# Crystals that contain aluminium: density, effective hole mass and volume per atom

Using VASP with PBEsol, the density, effective hole mass and volume per atom were calculated for 10 crystals that contain aluminium. The table shows the results.

\begin{tabular}{lrrr}
\hline
crystal & density (g/cm³) & hole mass (mₑ) & volume per atom (Å³) \\
\hline
AlGa2SbAs2 (Pmn2\_1) & 4.9 & 0.090 & 24.6 \\
Al2GaIn2As5 (C2) & 4.9 & 0.114 & 24.8 \\
Al3GaSb2As2 (Amm2) & 4.4 & 0.128 & 25.9 \\
Al3Ga2InAs6 (Cm) & 4.6 & 0.144 & 23.7 \\
AlIn3AsP3 (Aem2) & 4.5 & 0.160 & 24.7 \\
AlGaAsP (I2\_12\_12\_1) & 3.9 & 0.224 & 21.5 \\
GaAlN2 (P-6m2) & 4.9 & 0.446 & 10.5 \\
AlCd2AgS4 (Pmn2\_1) & 4.5 & 0.544 & 22.7 \\
Mg2ZnAl2Si3N8 (Pm) & 3.6 & 0.975 & 10.5 \\
LuYAl2O6 (P3m1) & 5.9 & 1.245 & 11.6 \\
\hline
\end{tabular}

No clear connection between effective hole mass and density appears among the crystals listed. For the density, the extremes are LuYAl2O6 at 5.9 g/cm³ and Mg2ZnAl2Si3N8 at 3.6 g/cm³.